### Niobium vacancies: outward shift of the neighbours, defect formation energy and maximum shift of a host atom

We consider 10 niobium vacancies. Their outward shift of the neighbours, defect formation energy and maximum shift of a host atom, given in the table, are results of PBEsol calculations carried out in VASP.

```
crystal	crystal structure	defect	mean outward shift of neighbours (Å)	defect formation energy (eV)	max. shift of a host atom (Å)
ZrHfNb2O8	Pmm2	Nb vacancy, cell of 23 atoms	0.2	2.85	0.5
Li2NbBiO6	R-3	Nb vacancy, cell of 39 atoms	0.1	17.83	1.1
Nb2MoN3	P-6m2	Nb vacancy, cell of 23 atoms	0.1	2.81	0.1
Hf4Nb2C3N3	Pm	Nb vacancy (next to 4 C and 2 N), cell of 23 atoms	0.1	4.50	0.1
Li2TaNbO6	R-3	Nb vacancy, cell of 39 atoms	0.1	18.50	0.2
Nb4GaSe8	F-43m	Nb vacancy, cell of 25 atoms	0.0	3.17	0.2
NbW4	I4/mmm	Nb vacancy, cell of 24 atoms	0.0	4.88	0.0
TiNb3Co8	P-4m2	Nb vacancy (next to 12 Co and 4 Nb), cell of 23 atoms	0.0	2.43	0.3
NbAl6W	P4/mmm	Nb vacancy, cell of 31 atoms	0.0	2.35	0.1
TaNbTe8	P422	Nb vacancy, cell of 39 atoms	-0.2	2.23	0.3
```

In this table, the outward shift of the neighbours and the maximum shift of a host atom show no clear relation to each other. For the 3 crystals that contain oxygen, the mean maximum shift of a host atom amounts to 0.6 Å, compared with 0.2 Å for the remainder of the table.

We treat the defects as neutral and give their energies for the exchange of atoms with the pure elements.